Given: the surface energy, density of states near the Fermi level and mean nearest-neighbour distance of 9 films that contain niobium, as calculated with PBE in CP2K.

```
crystal       crystal structure    film  surface energy (J/m²)  DOS within 0.2 eV of the Fermi level (states/eV per atom)  mean nearest-neighbour distance (Å)
NbWO4(010)                 Cmmm  10.6 Å                  1.110                                                        0.5                                 1.96
NbC(110)            zinc blende   8.6 Å                  1.970                                                        0.4                                 2.04
TiNbC(11-20)               P3m1   6.2 Å                  2.731                                                        0.9                                 2.08
Nb2N(11-20)               P-31m  10.5 Å                  2.927                                                        0.6                                 2.13
TaNbAsP(100)               Imm2  11.8 Å                  2.366                                                        0.5                                 2.51
NbGe2(001)               I4/mmm   4.2 Å                  1.135                                                        0.7                                 2.64
NbW2(001)                I4/mmm   4.8 Å                  4.282                                                        2.0                                 2.67
NbMo5(010)                 Cmmm   6.7 Å                  2.800                                                        1.0                                 2.70
NbPt2(010)                 Immm   9.9 Å                  2.709                                                        0.9                                 2.78
```

- As a tendency, the density of states near the Fermi level is higher where the mean nearest-neighbour distance is larger.
- The tendency does not hold for TaNbAsP(100) against TiNbC(11-20). With a mean nearest-neighbour distance of 2.51 Å against 2.08 Å, TaNbAsP(100) still has a density of states near the Fermi level of 0.5 states/eV per atom, which is lower than the 0.9 states/eV per atom of TiNbC(11-20).
- A near-equal mean nearest-neighbour distance (2.64 Å against 2.67 Å) does not give NbGe2(001) and NbW2(001) a similar density of states near the Fermi level. It is 0.7 states/eV per atom for NbGe2(001) and 2.0 states/eV per atom for NbW2(001).
- The highest density of states near the Fermi level belongs to NbW2(001), at 2.0 states/eV per atom, and the lowest density of states near the Fermi level to NbC(110), at 0.4 states/eV per atom.